# Computed effective electron mass, shear modulus and Debye temperature of crystals of space group Cc

We calculated effective electron mass, shear modulus and Debye temperature for 6 crystals of space group Cc with PBEsol in GPAW, and the results are collected in the table below. One caveat: not all of these crystals are known to be makeable, and calculations of this kind do not settle that. Some are paper-only.

| crystal | electron mass (mₑ) | shear modulus (GPa) | elastic Debye temperature (K) |
|---|---|---|---|
| ZrSiN2O | 2.16 | 47.46 | 493 |
| HfGeN2O | 0.67 | 30.43 | 299 |
| AlInO3 | 0.38 | 39.43 | 414 |
| SiGeAs2O | 0.34 | 25.14 | 289 |
| Ge2PNO | 0.26 | 38.24 | 391 |
| GaInS3 | 0.21 | 16.73 | 237 |

- The effective electron mass is largest for ZrSiN2O, at 2.16 mₑ, and smallest for GaInS3, at 0.21 mₑ.
- Sorting by effective electron mass mostly sorts by shear modulus as well: crystals with a larger effective electron mass generally show a higher shear modulus.
- HfGeN2O and AlInO3 are a case where it does not hold. HfGeN2O has 0.67 mₑ for effective electron mass and AlInO3 has 0.38 mₑ, yet the shear modulus of HfGeN2O is lower, at 30.43 GPa against 39.43 GPa.
- Averaged over the 3 crystals that contain nitrogen, the effective electron mass is 1.03 mₑ. The others average 0.31 mₑ.